# Volume per atom and density in a set of crystals that contain aluminium

The table lists the volume per atom and density of 15 crystals that contain aluminium, calculated with PBEsol in VASP 6.6.1. The column for mean atomic mass follows from the formula of each crystal and does not depend on the calculations.

| crystal | structure | volume per atom (Å³) | density (g/cm³) | mean atomic mass (u) |
|---|---|---|---|---|
| YAl3B2N6 | Cm | 10.57 | 3.605 | 23.0 |
| AlGa2BN4 | P3m1 | 9.78 | 4.948 | 29.2 |
| Al7Co | C2/m | 14.83 | 3.470 | 31.0 |
| Y3AlN4 | Pm-3m | 13.24 | 5.481 | 43.7 |
| Y2AlInN4 | P-4m2 | 14.65 | 5.322 | 47.0 |
| Al3Sb2As | P3m1 | 27.14 | 4.072 | 66.6 |
| Cs2Al2Br3Cl3 | Fmm2 | 30.23 | 3.657 | 66.6 |
| AlGaInAs3 | Cc | 24.45 | 4.939 | 72.7 |
| AlGa3SbAs3 | Amm2 | 24.16 | 5.006 | 72.8 |
| TaAl2Co | I-4m2 | 14.15 | 8.623 | 73.5 |
| Al2Pt | antifluorite | 17.08 | 8.071 | 83.0 |
| Al4Tl4SbAs3P4 | P3m1 | 25.50 | 5.681 | 87.2 |
| AlGa2InSb3As | Pm | 28.62 | 5.232 | 90.2 |
| Zn2AlCuTe4 | Aem2 | 27.47 | 5.529 | 91.5 |
| Sc2AlBi3 | P-6m2 | 26.62 | 7.733 | 124.0 |

As a tendency, the mean atomic mass increases with the density, so crystals with a higher density mostly show a higher mean atomic mass. Y3AlN4 and AlGaInAs3 break the pattern. The density is 5.481 g/cm³ for Y3AlN4 and 4.939 g/cm³ for AlGaInAs3, yet the mean atomic mass of Y3AlN4, 43.7 u, is lower than the 72.7 u of AlGaInAs3. Compared with Y3AlN4, the crystal AlGaInAs3 has heavier atoms but still the lower density. Its larger volume per atom, 24.45 Å³ against 13.24 Å³, accounts for this.